Table of Young's modulus, elastic constant C44 and longitudinal speed of sound for crystals that contain tantalum

The Young's modulus, elastic constant C44 and longitudinal speed of sound given here for 8 crystals that contain tantalum are calculated values (PET-OMat-S, UPET 0.3.1).

```
crystal     structure  Young's modulus (GPa)  C44 (GPa)  longitudinal speed of sound (km/s)
Ta3Co3RuGe         R3                  99.15       33.3                                4.38
TaCu2Ru        P4/mmm                 184.61      102.0                                4.89
TaNi3          I4/mmm                 238.84      121.7                                5.35
TaNi6W          P-6m2                 248.02       75.0                                5.41
Ta2Nb2CN3      P4/mmm                 265.05       53.2                                6.15
Ti4TaC5          R-3m                 429.72      184.6                                8.45
HfTa4W2C7         R3m                 461.75      221.3                                6.22
HfTaC2         P4/mmm                 468.20      168.6                                6.26
```

Of the crystals in the table, HfTa4W2C7 has the highest elastic constant C44 (221.3 GPa) and Ta3Co3RuGe the lowest elastic constant C44 (33.3 GPa). The elastic constant C44 tends to increase with the Young's modulus: crystals whose Young's modulus is higher mostly have a higher elastic constant C44. Although the Young's modulus of Ta2Nb2CN3 (265.05 GPa) is higher than that of TaCu2Ru (184.61 GPa), the elastic constant C44 of Ta2Nb2CN3 (53.2 GPa) is lower than that of TaCu2Ru (102.0 GPa). The 4 crystals that contain carbon have a mean elastic constant C44 of 156.9 GPa, compared with 83.0 GPa for the others.